## Calculated maximum zone-centre phonon frequency without LO shift, Young's modulus and volume per atom of crystals of space group Pm-3m

The following table holds calculated values. It gives the maximum zone-centre phonon frequency without LO shift, Young's modulus and volume per atom for 17 crystals of space group Pm-3m. The calculations used SevenNet-0 in SevenNet.

| crystal | max. phonon at Γ, no LO shift (cm⁻¹) | Young's modulus (GPa) | volume per atom (Å³) |
|---|---|---|---|
| Ti4C3N | 622.3 | 396 | 10.006 |
| V3CdN | 554.0 | 170 | 12.683 |
| Ta3VC4 | 550.8 | 328 | 10.840 |
| V4N | 528.7 | 170 | 11.695 |
| Zr3CrN4 | 409.9 | 301 | 11.632 |
| Zr3HfN4 | 358.3 | 269 | 12.151 |
| Fe13Si3 | 337.5 | 146 | 11.233 |
| Ca3SnSe | 336.8 | 60 | 31.857 |
| Sr3PbF8 | 331.8 | 74 | 17.050 |
| Lu3ZrS4 | 281.9 | 55 | 19.007 |
| Ca3ZnS4 | 265.4 | 82 | 21.931 |
| CoNi3Pt8 | 248.0 | 63 | 15.874 |
| Lu3PbS4 | 234.7 | 44 | 21.526 |
| MgZn3Se4 | 225.3 | 81 | 19.855 |
| BaCa3O | 182.4 | 24 | 29.292 |
| In8Ag3Au | 128.2 | 21 | 25.314 |
| MnSn3Te4 | 62.4 | 38 | 31.130 |

As a rule, a higher maximum zone-centre phonon frequency without LO shift goes with a higher Young's modulus in this table. Compare Lu3ZrS4 with MgZn3Se4. The maximum zone-centre phonon frequency without LO shift is higher for Lu3ZrS4 (281.9 cm⁻¹ against 225.3 cm⁻¹). The Young's modulus is lower for Lu3ZrS4 (55 GPa against 81 GPa). This runs against the tendency. The 3 crystals that contain vanadium have a mean maximum zone-centre phonon frequency without LO shift of 544.5 cm⁻¹. The remaining crystals have a mean of 287.5 cm⁻¹.